We calculated the lattice parameter a, Young's modulus, elastic constant C12 and elastic constant C13 of 12 crystals of space group P3m1 that contain nitrogen with PET-MAD-S 1.6 in UPET. The table gives the values.

\begin{tabular}{lrrrr}
\hline
crystal & a (Å) & Young's modulus (GPa) & C12 (GPa) & C13 (GPa) \\
\hline
AlIn2B5N8 & 2.8601 & 280 & 161.3 & 127.5 \\
TiMo3CN3 & 2.8825 & 391 & 157.9 & 155.8 \\
HfNb2Mo3N6 & 2.9239 & 459 & 170.0 & 205.4 \\
Ti3VAl2N2 & 2.9599 & 272 & 39.2 & 91.2 \\
ZrTa5CN5 & 3.0053 & 435 & 181.5 & 94.7 \\
Zr3WMo2N6 & 3.0175 & 368 & 153.5 & 212.3 \\
HfTiNbN3 & 3.1250 & 321 & 118.9 & 176.9 \\
Hf2VCN2 & 3.1690 & 373 & 142.6 & 130.5 \\
AlGa5P2N4 & 3.3615 & 182 & 87.9 & 88.3 \\
YAlIn2N4 & 3.5055 & 126 & 97.9 & 100.5 \\
Ga2SbAsN2 & 3.8003 & 67 & 98.7 & 46.9 \\
AlIn2As2N & 3.9477 & 89 & 48.5 & 44.7 \\
\hline
\end{tabular}

On the whole, the elastic constant C12 was higher where the Young's modulus was higher, although the tendency was not strict. The tendency did not hold for Ti3VAl2N2 and Ga2SbAsN2. Although the Young's modulus of Ti3VAl2N2 was higher (272 GPa, compared with 67 GPa), its elastic constant C12 came out lower (39.2 GPa, compared with 98.7 GPa). A further deviation appeared when Hf2VCN2 was compared with AlIn2B5N8. The elastic constant C12 of Hf2VCN2 came out lower (142.6 GPa against 161.3 GPa), although Hf2VCN2 had the higher Young's modulus (373 GPa against 280 GPa). HfNb2Mo3N6 gave the highest Young's modulus of all the crystals listed (459 GPa), and Ga2SbAsN2 gave the lowest Young's modulus (67 GPa).